Listed below are 9 crystals of space group Pmmm with their maximum atomic spin moments, as computed with PBEsol in Quantum ESPRESSO 7.5. These calculations used structures relaxed in advance with PBE. Unlike the other columns, the mean atomic mass is obtained directly from the formula and not from the calculations.

```
crystal	mean atomic mass (u)	max. spin moment of an atom (μB)
FeCoNiPd	69.97	2.94
NiIr	125.46	0.39
Mn6NiPt5	113.64	3.80
SrCaTaVO6	45.56	1.30
Fe3Ni7Pt2	80.71	3.07
Ni5Pt	81.42	0.74
BaSrCoNiO5	46.95	2.37
Mn6CuPt5	114.05	3.81
Mn6CoPt5	113.66	3.77
```

The largest and smallest values of the maximum atomic spin moment are those of Mn6CuPt5 (3.81 μB) and NiIr (0.39 μB). In this table the maximum atomic spin moment and the mean atomic mass show no clear relation. The 3 crystals that contain manganese have a mean maximum atomic spin moment of 3.79 μB, the others a mean of 1.80 μB.